In the table that follows, 10 crystals of space group C2 are listed together with their Poisson's ratio and transverse speed of sound, as calculated with PET-OMat-S in UPET 0.3.1.

| crystal | Poisson's ratio | transverse speed of sound (km/s) |
|---|---|---|
| In2CuAuSn6 | 0.372 | 1.3 |
| In4NiAuSn4 | 0.349 | 1.5 |
| Cd2CuAg3Sn2Se8 | 0.350 | 1.7 |
| Ga4Ag2As2Se3S | 0.311 | 2.1 |
| CsRbLa2Si8 | 0.314 | 2.3 |
| Zn2Ge2As3P | 0.233 | 2.9 |
| TaNbP2 | 0.262 | 3.6 |
| Ta3Nb3PN5 | 0.254 | 4.0 |
| ZrTiSi3Ge | 0.210 | 4.1 |
| Si3Ge3N8 | 0.253 | 5.3 |

Among the crystals listed, In2CuAuSn6 has the highest Poisson's ratio, at 0.372, whereas the lowest Poisson's ratio, 0.210, belongs to ZrTiSi3Ge. The Poisson's ratio tends to be lower where the transverse speed of sound is higher. An exception is provided by Ta3Nb3PN5 and Zn2Ge2As3P. The transverse speed of sound is higher for Ta3Nb3PN5, at 4.0 km/s compared with 2.9 km/s, yet the Poisson's ratio of Ta3Nb3PN5 is higher, at 0.254 compared with 0.233. A mean Poisson's ratio of 0.357 is obtained for the 3 crystals that contain tin, as compared with 0.262 for the others.

Whether each of these crystals can actually be made is not established by such calculations. Some are known only as computed structures.